Lattice parameter c, maximum zone-centre phonon frequency without LO shift, density and band gap of crystals of space group Pmc2_1

Values: lattice parameter c, maximum zone-centre phonon frequency without LO shift, density and band gap of 10 crystals of space group Pmc2_1, obtained from PBEsol calculations run in the unnamed code.

```
crystal	c (Å)	max. phonon at Γ, no LO shift (cm⁻¹)	density (g/cm³)	band gap (eV)
TiSiO4	5.228	1139.25	2.1	3.8
MgZnS2	6.340	351.47	3.1	2.6
MgZnSe2	6.681	289.96	4.2	1.8
MgZnO2	5.158	544.65	4.3	2.0
MgZnTe2	7.246	258.49	4.7	1.6
In2PN	6.265	512.64	5.7	0.0
GaInAsN	5.973	571.05	6.1	0.0
CdPbTe2	6.962	151.60	6.2	0.6
HgCdTe2	7.536	150.48	6.9	0.0
NiPtSi2	5.372	408.96	9.7	0.0
```

The highest maximum zone-centre phonon frequency without LO shift belongs to TiSiO4 (1139.25 cm⁻¹), the lowest to HgCdTe2 (150.48 cm⁻¹). The lattice parameter c mostly falls as the maximum zone-centre phonon frequency without LO shift rises: a higher maximum zone-centre phonon frequency without LO shift tends to come with a smaller lattice parameter c. Compare TiSiO4 and MgZnO2: the maximum zone-centre phonon frequency without LO shift is 1139.25 cm⁻¹ against 544.65 cm⁻¹, so higher for TiSiO4, but the lattice parameter c of TiSiO4, 5.228 Å, is larger than the 5.158 Å of MgZnO2. Averaged over the 3 crystals that contain tellurium, the maximum zone-centre phonon frequency without LO shift is 186.86 cm⁻¹, against 545.43 cm⁻¹ for the remainder. Measured band gaps are usually larger than those from PBEsol.